# Films with (001) faces compared by ionisation energy, minimum direct gap, mean nearest-neighbour distance and electron affinity

None of the values in this table are measured. The ionisation energy, minimum direct gap, mean nearest-neighbour distance and electron affinity of these 11 films with (001) faces come from LDA calculations carried out in GPAW 26.7.0.

| crystal | crystal structure | film | ionisation energy (eV) | minimum direct gap (eV) | mean nearest-neighbour distance (Å) | electron affinity (eV) |
|---|---|---|---|---|---|---|
| NaF(001) | rock salt | 4.5 Å | 7.2 | 5.8 | 2.25 | 1.362 |
| MgSiO3(001) | Pnma | 9.5 Å | 7.0 | 3.6 | 1.80 | 3.398 |
| RbAgF2(001) | – | 11 Å, Ag at the surface | 6.8 | 2.4 | 2.40 | 5.130 |
| LiBr(001) | rock salt | 13.5 Å | 6.7 | 4.9 | 2.61 | 1.788 |
| RbF(001) | rock salt | 8.2 Å | 6.1 | 5.2 | 2.71 | 0.971 |
| MgO(001) | rock salt | 6.2 Å | 5.5 | 3.6 | 2.07 | 1.895 |
| BaSrSnO4(001) | – | 13 Å, Sr at the surface | 4.9 | 2.9 | 2.20 | 2.035 |
| BaCO3(001) | Pnma | 4.4 Å | 4.8 | 3.7 | 1.55 | 1.136 |
| SrS(001) | rock salt | 11.8 Å | 4.7 | 2.2 | 2.92 | 2.497 |
| Ba2SnO4(001) | – | 13 Å, Ba at the surface | 4.1 | 2.8 | 2.23 | 1.396 |
| LiBeAs(001) | P4/nmm | 18.2 Å | 3.4 | 1.1 | 2.41 | 2.342 |

Sorting the table by mean nearest-neighbour distance does not put the minimum direct gap in any recognisable order. The mean nearest-neighbour distance runs from 1.55 Å for BaCO3(001) up to 2.92 Å for SrS(001). NaF(001) and Ba2SnO4(001) have nearly the same mean nearest-neighbour distance, 2.25 Å and 2.23 Å, but clearly different minimum direct gaps: 5.8 eV and 2.8 eV.